Results for crystals with the cubic perovskite structure: band gaps

Using FLEUR MaX-R8.1, the band gaps of 9 crystals with the cubic perovskite structure were calculated with PBE. The results are tabulated below. All structures had previously been relaxed using r2SCAN. No calculation is involved in the mean atomic mass, which is fixed by the formula.

```
crystal,band gap (eV),mean atomic mass (u)
VPbS3,0.00,71
BaSnO3,0.87,61
CaSnO3,1.85,41
CaZrO3,3.34,36
SrTiO3,1.87,37
HfPbS3,0.72,96
SrSnO3,1.46,51
GaInO3,0.00,47
LiHgCl3,0.00,63
```

The band gap decreases steadily down the group in the series CaSnO3 1.85 eV, SrSnO3 1.46 eV, BaSnO3 0.87 eV, in which only one element is varied. Where the mean atomic mass is higher, the band gap is usually smaller. Not all crystals follow this pattern. For BaSnO3, the mean atomic mass is 61 u and thus higher than the 47 u of GaInO3, while the band gap of BaSnO3 (0.87 eV) is larger than that of GaInO3 (0.00 eV). Against the tendency as well, a band gap of 0.72 eV is computed for HfPbS3, which is larger than the 0.00 eV of LiHgCl3, although the mean atomic mass of HfPbS3 (96 u) is higher than that of LiHgCl3 (63 u). Averaged over the 6 crystals that contain oxygen, the band gap is 1.56 eV. The remaining crystals average 0.24 eV.

With PBE, band gaps are usually obtained smaller than measured.